Calculated defect formation energy and density of states near the Fermi level, point defects in crystals that contain selenium

Runs in GPAW 26.7.0 with PBE+D3(BJ) gave the defect formation energy and density of states near the Fermi level of the 7 point defects in crystals that contain selenium listed in the table.

```
crystal    crystal structure                                                                                defect  defect formation energy (eV)  DOS within 0.4 eV of the Fermi level (states/eV per atom)
TaW3SeS7                P3m1                                             S vacancy (site 5 of 7), cell of 35 atoms                          3.69                                                        0.2
NbMo3SeS7               P3m1                                      S-on-Mo antisite (site 1 of 3), cell of 36 atoms                          5.98                                                        0.3
VMoSe2S2               P-6m2                                                      H interstitial, cell of 25 atoms                         -0.09                                                        0.3
ZrTiSe4                 P2/m                                                     Se interstitial, cell of 25 atoms                          2.23                                                        0.4
NbW3Se4S4               P3m1                                             W vacancy (site 3 of 3), cell of 35 atoms                          5.34                                                        0.4
TaVSe4                 P-6m2  Se vacancy (next to 3 V), −0.8% biaxial strain in the (0001) plane, cell of 23 atoms                          2.06                                                        0.6
NbSeS                  P-6m2                                            Nb vacancy (next to 6 S), cell of 23 atoms                          5.81                                                        0.6
```

The highest defect formation energy in the table was found for the S-on-Mo antisite in NbMo3SeS7, at 5.98 eV. The lowest defect formation energy was that of the H interstitial in VMoSe2S2, at -0.09 eV. The density of states near the Fermi level and the defect formation energy did not follow each other in any clear way here. Averaged over the 3 crystals that contain niobium, the defect formation energy was 5.71 eV, against 1.97 eV for the rest. Neutral defects only. Energies are for atoms exchanged with the pure elements.